This table gives 6 crystals that contain calcium with their band gap, Debye temperature, longitudinal speed of sound and shear modulus, calculated in VASP 6.6.1 with PBE.

| crystal | structure | band gap (eV) | elastic Debye temperature (K) | longitudinal speed of sound (km/s) | shear modulus (GPa) |
|---|---|---|---|---|---|
| Ca3SbAs | Pmm2 | 0.754 | 190 | 3.82 | 10 |
| Ca3GeP | Pm-3m | 0.000 | 318 | 5.22 | 22 |
| Ca2Si | antifluorite | 0.556 | 375 | 5.99 | 25 |
| Ca4S3O | Pm-3m | 2.239 | 483 | 6.76 | 44 |
| Ca2RuH6 | Fm-3m | 2.408 | 531 | 5.82 | 41 |
| CaSnO3 | cubic perovskite | 1.352 | 558 | 7.10 | 83 |

Crystals with a higher Debye temperature mostly have a larger band gap, with some exceptions. Compare Ca3GeP and Ca3SbAs. Ca3GeP has a higher Debye temperature (318 K vs 190 K), but its band gap is smaller: 0.000 eV vs 0.754 eV. Band gap spans from 0.000 eV for Ca3GeP to 2.408 eV for Ca2RuH6.